# Films that contain selenium: band gap and electron affinity

For 13 films that contain selenium, band gap and electron affinity were computed with r2SCAN, using GPAW 26.7.0, and are collected below.

```
crystal           crystal structure    film  band gap (eV)  electron affinity (eV)
ZnBeCdSe3(11-20)               P3m1   4.0 Å           2.95                    3.33
CdSe(110)               zinc blende   8.7 Å           1.76                    4.24
Cd3Se2S(010)                 Cmc2_1   7.4 Å           1.80                    4.23
CaSe(001)                 rock salt  11.8 Å           2.69                    2.33
Hg2TeSe(11-20)                  R3m   4.6 Å           1.49                    3.90
BiSeI(010)                     Pnma   4.2 Å           2.38                    3.96
MgHgSe2(11-20)                  R3m  10.7 Å           1.54                    4.40
Ca3SeS2(11-20)                P-6m2   6.0 Å           2.23                    2.30
GeSnSeS(11-20)                  R3m   8.0 Å           1.09                    3.85
ZrSeO(100)                   P4/nmm   3.6 Å           1.60                    4.31
SnPbTeSe(100)                P4/nmm   6.6 Å           0.41                    3.97
Pb2SeS(100)                  P4/nmm   8.6 Å           1.41                    3.30
InAgSe2(110)                  I-42d   6.4 Å           1.72                    4.17
```

MgHgSe2(11-20) has the largest electron affinity of the set, 4.40 eV, while the smallest electron affinity is that of Ca3SeS2(11-20), 2.30 eV. For this set, band gap shows no obvious dependence on electron affinity. Similar electron affinity does not mean similar band gap here. Hg2TeSe(11-20) (3.90 eV) and SnPbTeSe(100) (3.97 eV) reach 1.49 eV and 0.41 eV respectively.